The table below lists the lattice parameter a, density and formation energy of 9 crystals of space group Im-3m that contain cobalt, which we calculate with PET-OMat-S in UPET 0.3.1.

```
crystal     a (Å)  density (g/cm³)  formation energy (eV/atom)
CoW7       6.2985             17.9                      0.1153
Co3NiPt4   6.0024             15.6                      0.0521
Hf4Co3Ni   6.3149             12.5                     -0.3975
Hf4Co7Ge6  7.8410             10.8                     -0.5753
HfV3Co4    5.9463              9.0                     -0.1106
Mn3Co5     5.7070              8.2                     -0.0080
Fe7Co      5.6843              8.1                     -0.0193
Al4Co3Ni   5.7243              6.1                     -0.6082
Al4CoNi3   5.7600              6.0                     -0.6304
```

Where the density is higher, the formation energy is mostly higher too. An exception is Hf4Co3Ni: its density of 12.5 g/cm³ is higher than that of Mn3Co5 (8.2 g/cm³), while its formation energy of -0.3975 eV/atom is lower than that of Mn3Co5 (-0.0080 eV/atom). Of the crystals in the table, 4 contain nickel. Their mean formation energy is -0.3960 eV/atom, that of the others -0.1196 eV/atom.